Point defects in crystals that contain cobalt: substitution energy, density of states near the Fermi level, change in volume per atom and distance to the site's neighbours

Below are the substitution energy, density of states near the Fermi level, change in volume per atom and distance to the site's neighbours of 13 point defects in crystals that contain cobalt. The values come from PBE calculations done in Quantum ESPRESSO, not from measurement.

```
crystal	crystal structure	defect	substitution energy (eV)	DOS within 0.4 eV of the Fermi level (states/eV per atom)	change in volume (%)	mean distance to neighbours (Å)
TaCo2	cubic Laves	Fe-doped, cell of 24 atoms	-0.043	1.4	0.29	2.36
Co	fcc	Cu-doped, cell of 27 atoms	0.368	1.1	0.14	2.51
Fe7Co	Im-3m	Ni-doped, cell of 32 atoms	0.176	0.8	0.47	2.48
VFeCoGe	F-43m	Cr-doped, cell of 32 atoms	0.665	0.7	-0.25	2.51
Co2SiO4	spinel	Ga-doped, cell of 28 atoms	2.671	0.6	1.95	1.88
CoNi2S4	I4_1/amd	Bi-doped, cell of 28 atoms	2.291	0.6	8.68	2.60
Co9S8	Fm-3m	P-doped, cell of 34 atoms	0.433	0.5	0.05	2.12
CoIr2Si6	P-3m1	As-doped, cell of 36 atoms	0.777	0.4	0.74	2.75
CoSi2	fluorite	Ni-doped, cell of 24 atoms	0.036	0.3	0.34	2.35
Al6CoAg3	P3m1	Pb-doped, cell of 30 atoms	1.374	0.3	3.23	2.61
CoNi2RuSi8	P4/mmm	Au-doped, cell of 24 atoms	1.624	0.3	3.84	2.55
TiCoNiSi3	R3m	Mo-doped, −1% biaxial strain in the (0001) plane, cell of 24 atoms	0.578	0.3	-0.46	2.60
Co2Ni3Si10	Immm	Fe-doped, cell of 30 atoms	-0.148	0.2	-0.44	2.31
```

Of all entries, Ga-doped Co2SiO4 has the highest substitution energy (2.671 eV), while Fe-doped Co2Ni3Si10 has the lowest (-0.148 eV). In most cases, the crystal with the higher substitution energy also has the larger change in volume per atom. Against the tendency, the change in volume per atom of Mo-doped TiCoNiSi3 is smaller than that of Fe-doped TaCo2 (-0.46 % against 0.29 %), even though Mo-doped TiCoNiSi3 has the higher substitution energy (0.578 eV against -0.043 eV). Cr-doped VFeCoGe and Ni-doped Fe7Co are another exception. Cr-doped VFeCoGe has the higher substitution energy (0.665 eV against 0.176 eV), yet its change in volume per atom is smaller than that of Ni-doped Fe7Co (-0.25 % against 0.47 %).

All defects here are neutral. Their energies refer to atoms exchanged with the pure elements.